# Crystals of space group Fm-3m: computed minimum optical phonon frequency, volume per atom and bulk modulus

Below you find the minimum optical phonon frequency, volume per atom and bulk modulus for 11 crystals of space group Fm-3m. The numbers are calculated values. We used PBEsol in the unnamed code.

| crystal | min. optical phonon at Γ (cm⁻¹) | volume per atom (Å³) | bulk modulus (GPa) |
|---|---|---|---|
| Ni7Ru | 128 | 10.82 | 236 |
| GaCu7 | 109 | 11.67 | 160 |
| Cu7Rh | 109 | 11.68 | 182 |
| K2NbRuO6 | 181 | 12.01 | 192 |
| Ba2GaOsO6 | 128 | 12.61 | 170 |
| InPt7 | 80 | 15.46 | 258 |
| Sc6Al2O | 106 | 18.59 | 84 |
| Ba2AlOsS6 | -109 | 20.92 | 84 |
| YCd3 | 99 | 21.87 | 69 |
| Na3Bi | 77 | 27.46 | 20 |
| Na6CdI8 | 37 | 34.53 | 14 |

Crystals with a larger volume per atom tend to have a lower bulk modulus. Compare InPt7 with GaCu7. The volume per atom is 15.46 Å³ for InPt7 and 11.67 Å³ for GaCu7. By the tendency, you would expect the opposite of what we find: the bulk modulus of InPt7 is higher, 258 GPa against 160 GPa. A quick word on the phonon table. Negative entries are not real negative frequencies. They mark imaginary ones, and those show that this form of the structure is not stable. A calculated crystal is not always a real one. Calculations of this kind do not show whether all of these can be made, and some exist only on paper.